The table collects the calculated electron affinity and ionisation energy of 19 single layers, obtained with r2SCAN as implemented in GPAW. The crystal structures had previously been relaxed with PBE.

| crystal | electron affinity (eV) | ionisation energy (eV) |
|---|---|---|
| WTeSe | 3.683 | 4.981 |
| MoTe2 | 3.862 | 5.027 |
| Sb2Te3 | 4.287 | 5.176 |
| Sb2Te2S | 4.228 | 5.176 |
| MgO | 1.683 | 5.192 |
| GeS | 3.301 | 5.297 |
| Al2Ge2S5 | 5.372 | 5.519 |
| CrMoGe2Se6 | 4.934 | 5.667 |
| GeSnO2 | 3.073 | 5.757 |
| TiTeSe | 5.332 | 5.788 |
| Hf6TeSeS10 | 5.004 | 5.980 |
| CrI3 | 4.638 | 6.181 |
| CrI2Cl | 4.742 | 6.404 |
| GaInS2 | 4.337 | 6.616 |
| InS | 4.564 | 6.632 |
| Bi2S3 | 5.309 | 6.680 |
| HfS2 | 5.080 | 6.735 |
| SnS2 | 5.249 | 7.146 |
| CuCl2 | 6.348 | 7.229 |

The electron affinity is largest for CuCl2 (6.348 eV) and smallest for MgO (1.683 eV). In most cases, the ionisation energy is higher where the electron affinity is larger. One deviation is seen for Al2Ge2S5 compared with InS: the electron affinity is larger for Al2Ge2S5 (5.372 eV) than for InS (4.564 eV), whereas the ionisation energy of Al2Ge2S5 (5.519 eV) is lower than that of InS (6.632 eV).